Calculated shear modulus and band gap of crystals that contain boron

All values of shear modulus and band gap in the table refer to 11 crystals that contain boron and were computed with VASP at the r2SCAN level.

<table>
<tr><th>crystal</th><th>shear modulus (GPa)</th><th>band gap (eV)</th></tr>
<tr><td>BN (zinc blende)</td><td>404</td><td>5.0</td></tr>
<tr><td>HfB2 (P6/mmm)</td><td>253</td><td>0.0</td></tr>
<tr><td>CrB2 (P6/mmm)</td><td>196</td><td>0.0</td></tr>
<tr><td>BP (zinc blende)</td><td>175</td><td>1.4</td></tr>
<tr><td>LaB6 (Pm-3m)</td><td>140</td><td>0.0</td></tr>
<tr><td>B4SbP3 (Amm2)</td><td>139</td><td>0.6</td></tr>
<tr><td>LuYB4C4 (P4/m)</td><td>130</td><td>0.0</td></tr>
<tr><td>NiB (Cmcm)</td><td>122</td><td>0.0</td></tr>
<tr><td>AlB3As4 (Amm2)</td><td>87</td><td>0.7</td></tr>
<tr><td>AlB3Sb4 (Amm2)</td><td>61</td><td>0.2</td></tr>
<tr><td>AlBSbN (P3m1)</td><td>54</td><td>0.0</td></tr>
</table>

The data do not reveal a clear dependence of the band gap on the shear modulus. The shear modulus ranges from 54 GPa for AlBSbN to 404 GPa for BN. For the 3 crystals that contain aluminium, the mean shear modulus amounts to 67 GPa, whereas the other crystals have a mean of 195 GPa.